Crystals of space group I-42d that contain arsenic: calculated band gap, lattice parameter c, density and mean nearest-neighbour distance

The table below lists the band gap, lattice parameter c, density and mean nearest-neighbour distance of 8 crystals of space group I-42d that contain arsenic, as calculated with LDA in VASP 6.6.1.

```
crystal  band gap (eV)    c (Å)  density (g/cm³)  mean nearest-neighbour distance (Å)
CdPbAs2            0.0  12.3019             6.75                                 2.63
CdSnAs2            0.0  11.9379             5.78                                 2.61
CdGeAs2            0.0  11.2823             5.67                                 2.48
BeSnAs2            0.6  11.1846             5.36                                 2.33
MgGeAs2            0.7  10.9868             4.26                                 2.46
ZnSiAs2            1.0  10.8678             4.83                                 2.37
MgSiAs2            1.0  10.5881             3.66                                 2.41
CuAsN2             0.0   8.4948             6.39                                 1.87
```

Of the crystals in the table, CdPbAs2 has the largest lattice parameter c, at 12.3019 Å, and CuAsN2 the smallest lattice parameter c, at 8.4948 Å. Comparing the columns shows that a larger lattice parameter c mostly accompanies a larger mean nearest-neighbour distance, even if the pattern has exceptions. One exception is MgSiAs2 compared with BeSnAs2. Although the mean nearest-neighbour distance of MgSiAs2 is larger, at 2.41 Å against 2.33 Å, its lattice parameter c of 10.5881 Å is smaller than the 11.1846 Å of BeSnAs2. The series CdGeAs2 11.2823 Å, CdSnAs2 11.9379 Å, CdPbAs2 12.3019 Å differs in a single element that descends one group, and along it the lattice parameter c goes up each time. For the 3 entries that contain cadmium, the lattice parameter c averages 11.8407 Å, compared with 10.4244 Å for all other entries. Calculations with LDA usually give band gaps that are smaller than the measured ones. With LDA, the calculated volumes are usually a little smaller than measured, so the densities are a little too high.